Each row of the table is one of 10 crystals that contain cobalt, and the columns give the minimum optical phonon frequency, elastic constant C13 and longitudinal speed of sound. These values were obtained by calculation with PET-OMat-S in UPET 0.3.1.

| crystal | min. optical phonon at Γ (cm⁻¹) | C13 (GPa) | longitudinal speed of sound (km/s) |
|---|---|---|---|
| FeCoNi2 (I-4m2) | 196 | 154 | 5.79 |
| FeCoO3 (R-3) | 189 | 127 | 7.57 |
| NbAlCo2 (P4/mmm) | 161 | 142 | 6.23 |
| TiAlCoNi (P4mm) | 157 | 143 | 6.10 |
| TiTaCo6 (P4/mmm) | 139 | 170 | 5.83 |
| Co2NiRh (P4/mmm) | 132 | 81 | 5.08 |
| Al2CoNi5 (I4/mmm) | 132 | 152 | 6.15 |
| In3Co2Ni (P-3m1) | 102 | 72 | 4.26 |
| CoCu2Ru (P3m1) | 85 | 98 | 5.28 |
| CoPt2Si6 (P-3m1) | 36 | 126 | 5.07 |

There is a tendency here, though not a strict law. A higher longitudinal speed of sound generally goes with a higher minimum optical phonon frequency. Al2CoNi5 and FeCoNi2 run against this tendency. Al2CoNi5 has the higher longitudinal speed of sound of the two (6.15 km/s and 5.79 km/s), while its minimum optical phonon frequency is lower (132 cm⁻¹ and 196 cm⁻¹). The highest longitudinal speed of sound belongs to FeCoO3 (7.57 km/s), the lowest to In3Co2Ni (4.26 km/s).